**Density and mean nearest-neighbour distance across crystals that contain cadmium**

We ran PET-OMAD-S in UPET 0.3.1 on 16 crystals that contain cadmium. What came out is the density and mean nearest-neighbour distance you see in the table. The mean atomic mass isn't a calculated result. It follows straight from the formula. One thing to keep in mind. These calculations do not tell us whether every one of these crystals can be made. Some exist only on paper.

| crystal | mean atomic mass (u) | density (g/cm³) | mean nearest-neighbour distance (Å) |
|---|---|---|---|
| Zn2CdSn3Se3S3 (P31m) | 77.7 | 4.62 | 2.509 |
| Zn6Cd2TeSeS6 (Pm) | 63.5 | 4.79 | 2.373 |
| Cd2HgSe3 (P3m1) | 110.4 | 6.46 | 2.638 |
| MgCd2Se3 (Immm) | 81.0 | 6.19 | 2.768 |
| YCd4SbO4 (P4/mmm) | 72.4 | 6.85 | 2.315 |
| InCd3 (Immm) | 113.0 | 8.31 | 2.937 |
| Cd2AgCCl (P4/mmm) | 76.0 | 7.12 | 2.397 |
| Cd4Se3S (Pmmm) | 89.8 | 6.88 | 2.762 |
| ZnCd3Se2S2 (Pmm2) | 78.1 | 5.22 | 2.466 |
| Zn3CdSe2S2 (P3m1) | 66.3 | 4.99 | 2.400 |
| CdGeAs4P2 (P-6m2) | 68.3 | 6.02 | 2.608 |
| CdHgO2 (P4/mmm) | 86.2 | 10.58 | 2.378 |
| Al2Cd3Pt3 (Pmm2) | 122.1 | 12.45 | 2.777 |
| MgCdSeS (I2_12_12_1) | 61.9 | 4.07 | 2.502 |
| ZnCd2Se2S (Cm) | 80.0 | 5.33 | 2.432 |
| Mg4CdAg5 (P4/mmm) | 74.9 | 7.02 | 2.837 |

Put the density next to the mean atomic mass. Mostly, when one goes up, so does the other. But look at YCd4SbO4 and ZnCd3Se2S2. YCd4SbO4 has the higher density, 6.85 g/cm³ against 5.22 g/cm³. Yet its mean atomic mass is lower: 72.4 u against 78.1 u.

Look at the volume per atom. For ZnCd3Se2S2 it is 24.856 Å³. For YCd4SbO4 it is 17.547 Å³. Density is mean atomic mass over volume per atom. So ZnCd3Se2S2 ends up less dense, even with the heavier atoms. Mean density: 5.39 g/cm³ for the 9 crystals that contain selenium, 8.34 g/cm³ for the others.